We calculated the net spin moment per atom, surface energy, work function and density of states near the Fermi level of 17 films with (001) faces with PBE. The calculations were run in VASP 6.6.1, and the results are collected in the table below.

```
crystal          crystal structure    film  net moment per atom (μB)  surface energy (J/m²)  work function (eV)  DOS within 0.2 eV of the Fermi level (states/eV per atom)
Mg2MnB6(001)                  C2/m  12.4 Å                     0.285                   1.75                3.65                                                      0.292
FeCo(001)                     Imma  16.1 Å                     2.224                   2.24                4.83                                                      0.767
FeNi(001)                     Cccm   8.7 Å                     1.730                   2.22                4.26                                                      1.012
Ni3Pt(001)                    C2/c   7.3 Å                     0.625                   2.03                5.09                                                      1.722
MnFe2Co2(001)                 C2/m   9.1 Å                     2.318                   2.50                4.26                                                      1.006
CoPd(001)                    Fd-3m   5.6 Å                     1.130                   1.71                4.75                                                      1.433
Fe(001)                        fcc   5.2 Å                     2.644                   2.13                4.74                                                      0.927
CoNiPt(001)                   P2/m  12.8 Å                     0.978                   1.37                5.01                                                      1.258
Al2CoNi(001)                  Cmcm   4.1 Å                     0.000                   1.83                4.71                                                      0.787
Ni3Pd2(001)                   C2/m  10.9 Å                     0.581                   1.79                4.84                                                      1.584
CrP(001)                      Pnma   5.9 Å                     0.599                   2.10                4.99                                                      0.950
Cr3Se4(001)                   C2/m   5.7 Å                     0.217                   0.87                5.13                                                      0.898
CoCu2(001)                  I4/mmm  16.8 Å                     0.551                   1.48                4.56                                                      0.862
MnCu5(001)                    P2/m  19.0 Å                     0.621                   1.25                4.61                                                      0.451
MnFe2CoNi2(001)               P2/m  12.2 Å                     2.011                   1.84                4.77                                                      0.671
CrCoSi2(001)                  P2_1   4.6 Å                     0.751                   2.08                4.05                                                      0.703
VO2(001)                    rutile   5.7 Å                     0.333                   0.98                4.90                                                      0.497
```

Among these crystals the net spin moment per atom is largest for Fe(001) and smallest for Al2CoNi(001), with values of 2.644 μB and 0.000 μB. As a rule, crystals with a higher surface energy also have a larger net spin moment per atom, though the tendency is not strict. Al2CoNi(001) and MnCu5(001) show an exception. The surface energy is higher for Al2CoNi(001) (1.83 J/m², against 1.25 J/m² for MnCu5(001)), yet the net spin moment per atom of Al2CoNi(001) is smaller: 0.000 μB against 0.621 μB. A mean net spin moment per atom of 2.185 μB is found for the 5 crystals that contain iron, against 0.556 μB for all other crystals in the table.